For 6 crystals that contain oxygen, the Young's modulus, volume per atom and bulk modulus given here were obtained from calculations with PBE+D3(BJ), performed in VASP 6.6.1.

| crystal | structure | Young's modulus (GPa) | volume per atom (Å³) | bulk modulus (GPa) |
|---|---|---|---|---|
| V2O5 | Pmmn | 85.87 | 12.860 | 65.51 |
| SrMg3O4 | Pm-3m | 219.44 | 11.902 | 127.65 |
| Sb2AsPO8 | Pm | 60.91 | 14.280 | 38.17 |
| WO2 | R3m | 158.12 | 11.567 | 110.39 |
| SiGeCO2 | C222_1 | 132.70 | 11.405 | 68.74 |
| V2MoSiO10 | P-4 | 76.87 | 12.529 | 35.85 |

The largest volume per atom in the table belongs to Sb2AsPO8, with 14.280 Å³. The smallest volume per atom is that of SiGeCO2, with 11.405 Å³. The table shows a tendency for the Young's modulus to decrease as the volume per atom increases, such that crystals with a larger volume per atom mostly have a lower Young's modulus. A counterexample is provided by SrMg3O4 and SiGeCO2. With a volume per atom of 11.902 Å³, SrMg3O4 exceeds the 11.405 Å³ of SiGeCO2 in this respect, yet its Young's modulus is higher: 219.44 GPa, as opposed to 132.70 GPa for SiGeCO2.